Table of band gap, formation energy and effective electron mass: crystals that contain oxygen

For 18 crystals that contain oxygen, the band gap, formation energy and effective electron mass were calculated with PBE, using the unnamed plane-wave code. The values are collected below. Measured band gaps are usually larger than those calculated with PBE.

```
crystal               band gap (eV)  formation energy (eV/atom)  electron mass (mₑ)
LiAu7O4 (C2/m)                0.376                     -0.1749                 1.7
Zn4CdGeO6 (Cm)                0.789                     -1.2188                 0.8
AlFe2BiO6 (R3)                0.577                     -1.5679                 1.7
KSbO3 (R-3)                   2.673                     -1.5842                 0.5
SiSn3O8 (P2/m)                1.127                     -1.7622                 0.2
SiGe2SnO8 (P-1)               1.487                     -1.7799                 0.2
Si4GeC3O16 (C2)               5.149                     -1.8722                 0.8
TiZn2SnO6 (C2/m)              2.196                     -1.9194                 0.4
Ca4SnPbO8 (P2/m)              1.964                     -2.2968                 0.4
SrMgNb2Pb2O9 (P-3m1)          2.802                     -2.3590                 0.7
SrCaHfSnO6 (Pmmm)             3.329                     -2.6792                 0.3
Zr2HfSiO8 (Cmmm)              2.501                     -3.0874                 0.8
Ba4Zr5PbO15 (Cmmm)            3.272                     -3.1119                 0.6
BaSrTi2O6 (P4/mmm)            1.807                     -3.1151                 0.6
Y2TaNbO8 (P1)                 2.909                     -3.1244                 1.8
LuTaO4 (C2)                   2.997                     -3.1486                 2.1
BaSr3Zr4O12 (Im-3m)           3.285                     -3.2507                 0.5
Sc2O3 (P-3m1)                 3.425                     -3.4129                 0.9
```

The band gap and the formation energy tend to run against each other. A larger band gap usually comes with a lower formation energy. One case against the tendency: Si4GeC3O16 has a band gap of 5.149 eV and BaSrTi2O6 one of 1.807 eV, but the formation energy of Si4GeC3O16 (-1.8722 eV/atom) is higher than that of BaSrTi2O6 (-3.1151 eV/atom). No crystal here has a formation energy above that of LiAu7O4, which is -0.1749 eV/atom, and none has one below that of Sc2O3, which is -3.4129 eV/atom.